# Degree of spin polarisation near the Fermi level, density of states near the Fermi level and maximum atomic spin moment of crystals of space group Cmmm

For 16 crystals of space group Cmmm, the table reports degree of spin polarisation near the Fermi level, density of states near the Fermi level and maximum atomic spin moment as obtained from calculations with PBEsol. These calculations were carried out in GPAW. The mean atomic mass is included for reference. It is obtained from the formula rather than computed.

\begin{tabular}{lrrrr}
\hline
crystal & degree of spin polarisation (\%) & mean atomic mass (u) & DOS within 0.2 eV of the Fermi level (states/eV per atom) & max. spin moment of an atom (μB) \\
\hline
NaMnH4 & 69 & 13.66 & 0.202 & 2.77 \\
Ti3CrC2N2 & 42 & 30.95 & 0.246 & 1.84 \\
MnWO4 & 32 & 50.46 & 0.357 & 3.59 \\
MnCuCl4 & 100 & 43.38 & 0.490 & 3.89 \\
BaFe3O4 & 81 & 46.11 & 0.531 & 2.95 \\
FeNiF4 & 100 & 31.75 & 0.627 & 3.70 \\
Fe2PdPt & 45 & 103.30 & 0.643 & 2.84 \\
Cr4CN3 & 36 & 32.75 & 0.744 & 1.75 \\
CoW5 & 18 & 163.02 & 0.896 & 1.26 \\
Fe5Co4Ni & 69 & 57.36 & 0.959 & 2.71 \\
MnMo & 40 & 75.44 & 1.022 & 1.48 \\
MnCo2Pt5 & 4 & 143.53 & 1.053 & 3.37 \\
Fe3Ni & 7 & 56.56 & 1.116 & 2.40 \\
CoAg & 74 & 83.40 & 1.136 & 1.76 \\
Co2RhRu & 0 & 80.46 & 1.367 & 0.90 \\
InCo2Ni & 75 & 72.84 & 1.529 & 1.22 \\
\hline
\end{tabular}

Across the table, the density of states near the Fermi level is highest for InCo2Ni and lowest for NaMnH4. The two values are 1.529 states/eV per atom and 0.202 states/eV per atom. In most cases, a higher mean atomic mass goes with a higher density of states near the Fermi level. The trend does not hold for Fe2PdPt relative to Fe3Ni. The mean atomic mass is higher for Fe2PdPt (103.30 u) than for Fe3Ni (56.56 u). The density of states near the Fermi level of Fe2PdPt (0.643 states/eV per atom) is nonetheless lower than that of Fe3Ni (1.116 states/eV per atom). CoW5 likewise breaks the pattern relative to InCo2Ni. It has the higher mean atomic mass of the two, 163.02 u compared with 72.84 u. Its density of states near the Fermi level is nonetheless lower, 0.896 states/eV per atom compared with 1.529 states/eV per atom. The mean density of states near the Fermi level is 1.157 states/eV per atom over the 6 crystals that contain cobalt. Over all other crystals it is 0.598 states/eV per atom.